## Record of outward shift of the neighbours and defect formation energy for point defects in crystals that contain zirconium

Calculated values of outward shift of the neighbours and defect formation energy for 11 point defects in crystals that contain zirconium are given below. All runs used PET-OMAD-S in UPET.

<table>
<tr><th>crystal</th><th>crystal structure</th><th>defect</th><th>mean outward shift of neighbours (Å)</th><th>defect formation energy (eV)</th></tr>
<tr><td>Zr4C3N</td><td>Pm-3m</td><td>Zr vacancy (next to 4 C and 2 N), cell of 31 atoms</td><td>0.10</td><td>7.55</td></tr>
<tr><td>ZrAl2</td><td>P6_3/mmc</td><td>Zr vacancy, cell of 35 atoms</td><td>0.00</td><td>1.41</td></tr>
<tr><td>ZrHfN2</td><td>P4/nmm</td><td>Zr vacancy, cell of 31 atoms</td><td>0.04</td><td>3.13</td></tr>
<tr><td>BaSrZrNbO6</td><td>F-43m</td><td>Sr-on-Ba antisite, cell of 40 atoms</td><td>-0.03</td><td>0.10</td></tr>
<tr><td>Zr2HfTiSi8</td><td>Cm</td><td>Ti-on-Zr antisite, cell of 24 atoms</td><td>-0.05</td><td>0.50</td></tr>
<tr><td>ZrHfCN</td><td>R3m</td><td>N vacancy, cell of 27 atoms</td><td>0.06</td><td>3.67</td></tr>
<tr><td>ZrHf3Mo8</td><td>R3m</td><td>Mo vacancy (site 2 of 4), cell of 35 atoms</td><td>-0.08</td><td>2.78</td></tr>
<tr><td>Zr2TaC</td><td>P6_3/mmc</td><td>Zr vacancy, cell of 31 atoms</td><td>0.12</td><td>4.93</td></tr>
<tr><td>Zr3NbC4</td><td>R-3m</td><td>Nb-on-Zr antisite (site 2 of 2), cell of 32 atoms</td><td>-0.05</td><td>0.30</td></tr>
<tr><td>ZrHfC2</td><td>P4/mmm</td><td>C vacancy (next to 2 Hf and 4 Zr), cell of 31 atoms</td><td>0.09</td><td>1.35</td></tr>
<tr><td>Zr2Ir</td><td>I4/mcm</td><td>Ir vacancy, cell of 23 atoms</td><td>-0.02</td><td>1.03</td></tr>
</table>

- The highest defect formation energy in the table was found for the Zr vacancy in Zr4C3N, at 7.55 eV. The lowest defect formation energy was that of the Sr-on-Ba antisite in BaSrZrNbO6, at 0.10 eV.
- In most cases, a crystal with a higher defect formation energy also showed a larger outward shift of the neighbours.
- Against this tendency, the outward shift of the neighbours of the Mo vacancy in ZrHf3Mo8 (-0.08 Å) was smaller than that of the Sr-on-Ba antisite in BaSrZrNbO6 (-0.03 Å), even though the Mo vacancy in ZrHf3Mo8 had the higher defect formation energy (2.78 eV against 0.10 eV).
- The Zr vacancy in ZrHfN2 and the C vacancy in ZrHfC2 also went against the trend. The Zr vacancy in ZrHfN2 had the higher defect formation energy of the two (3.13 eV against 1.35 eV), but its outward shift of the neighbours was smaller, at 0.04 Å against 0.09 Å for the C vacancy in ZrHfC2.
- Mean defect formation energy: 4.78 eV for the 3 crystals that contain nitrogen, 1.55 eV for the others.